We look at the mean nearest-neighbour distance, Poisson's ratio and transverse speed of sound of 9 crystals of space group Cmmm. The numbers are calculated, not measured. The method is PET-MAD-S 1.6, and the program is UPET 0.3.1.

| crystal | mean nearest-neighbour distance (Å) | Poisson's ratio | transverse speed of sound (km/s) |
|---|---|---|---|
| WSiGe | 2.62 | 0.1836 | 3.71 |
| In2Ag9Au | 2.93 | 0.3609 | 1.52 |
| TiWO4 | 1.96 | 0.3354 | 3.43 |
| Y2PF3 | 2.27 | 0.3140 | 2.97 |
| Al7Ru | 2.71 | 0.2680 | 3.70 |
| Nb4CN3 | 2.17 | 0.3035 | 3.83 |
| CaZnCu4 | 2.56 | 0.2993 | 2.50 |
| V5Al | 2.54 | 0.3343 | 3.16 |
| CuAsF4 | 2.09 | 0.4106 | 1.77 |

Crystals with a higher transverse speed of sound mostly have a lower Poisson's ratio. This is a tendency, not a strict rule. One exception is TiWO4 against CaZnCu4. TiWO4 has the higher transverse speed of sound (3.43 km/s against 2.50 km/s). Yet its Poisson's ratio is higher: 0.3354 against 0.2993. Likewise, compare Nb4CN3 with Al7Ru. The transverse speed of sound of Nb4CN3 is 3.83 km/s, and that of Al7Ru is 3.70 km/s. The higher transverse speed of sound belongs to Nb4CN3. The Poisson's ratio of Nb4CN3 is nevertheless higher, with 0.3035 against 0.2680. Of all crystals in the table, Nb4CN3 has the highest transverse speed of sound, at 3.83 km/s. The lowest transverse speed of sound belongs to In2Ag9Au, at 1.52 km/s.